## Oxygen-doped crystals that contain nitrogen: maximum gap near the Fermi level and distance to the site's neighbours

In the following table, 11 oxygen-doped crystals that contain nitrogen are compared by their maximum gap near the Fermi level and distance to the site's neighbours. These values come from calculations with PBEsol in the unnamed code.

| crystal | crystal structure | defect | max. gap near the Fermi level (eV) | mean distance to neighbours (Å) |
|---|---|---|---|---|
| CdSiN2 | Pna2_1 | O-doped, cell of 32 atoms | 1.354 | 1.747 |
| LiGe2N3 | Cmc2_1 | O-doped, cell of 36 atoms | 2.485 | 1.876 |
| Ge3N4 | I-43d | O-doped, cell of 28 atoms | 1.311 | 1.931 |
| ScAlN2 | P3m1 | O-doped, cell of 36 atoms | 3.144 | 1.999 |
| Li4HN | I4_1/a | O-doped, cell of 60 atoms | 1.960 | 2.059 |
| Li5NCl2 | R-3m | O-doped, cell of 32 atoms | 2.200 | 2.099 |
| YAl2N3 | P2_1/m | O-doped, cell of 24 atoms | 1.409 | 2.261 |
| Sc3Ga2InN6 | Cm | O-doped, cell of 24 atoms | 1.369 | 2.263 |
| Sc2InN3 | P-3m1 | O-doped, cell of 24 atoms | 1.052 | 2.286 |
| Sc2GaIn2N5 | Cm | O-doped, cell of 30 atoms | 1.526 | 2.322 |
| Ca2NCl | R-3m | O-doped, cell of 28 atoms | 2.175 | 2.445 |

Knowing the maximum gap near the Fermi level of a crystal here does not say much about its distance to the site's neighbours. The 3 crystals that contain indium have a mean maximum gap near the Fermi level of 1.316 eV, while the others have a mean maximum gap near the Fermi level of 2.005 eV.